For 14 point defects in crystals that contain tellurium, the change in volume per atom, maximum gap near the Fermi level and distance to the site's neighbours were calculated with r2SCAN, using VASP, and are listed below.

| crystal | crystal structure | defect | change in volume (%) | max. gap near the Fermi level (eV) | mean distance to neighbours (Å) |
|---|---|---|---|---|---|
| Pb6Te5Se | P2/m | S-doped, cell of 24 atoms | -0.644 | 0.917 | 3.15 |
| Mg3Te2Se | C2/m | 25% Cl | 1.474 | 1.089 | 3.00 |
| HgTe | zinc blende | 6.25% Sb | 2.055 | 0.285 | 3.00 |
| ZnCd6Te7 | Cm | 8.33% In | 1.354 | 0.953 | 2.94 |
| Cd4TeS3 | P-43m | Br-doped, cell of 32 atoms | 2.477 | 1.116 | 2.92 |
| AlAgTe2 | I-42d | 25% Sn | 4.355 | 0.386 | 2.92 |
| Cd2TeSe | R3m | Sb-doped, cell of 28 atoms | 1.291 | 0.428 | 2.82 |
| CdCu2SnTe4 | I-42m | Ag-doped, cell of 32 atoms | 1.427 | 0.469 | 2.75 |
| Zn2TeS | P3m1 | 6.25% Al | 1.261 | 1.077 | 2.61 |
| GePbTeS | R3m | 14.3% As | -1.830 | 0.657 | 2.57 |
| Cd4TeSe2S | Pmm2 | 25% P | -1.767 | 0.869 | 2.51 |
| HgZnTe2 | P6_3mc | 6.25% P | -2.701 | 0.465 | 2.39 |
| ZnCu2SiTe4 | I-42m | As-doped, cell of 32 atoms | -1.791 | 0.430 | 2.37 |
| BeTeO4 | I-4 | B-doped, cell of 30 atoms | -2.658 | 3.136 | 1.48 |

- The distance to the site's neighbours is largest for S-doped Pb6Te5Se, at 3.15 Å, and smallest for B-doped BeTeO4, at 1.48 Å.
- The change in volume per atom and the distance to the site's neighbours tend to rise together: where the change in volume per atom is larger, the distance to the site's neighbours is mostly larger as well.
- Br-doped Cd4TeS3 and S-doped Pb6Te5Se depart from this tendency. The change in volume per atom of Br-doped Cd4TeS3 is larger (2.477 % against -0.644 %), but its distance to the site's neighbours is smaller (2.92 Å against 3.15 Å).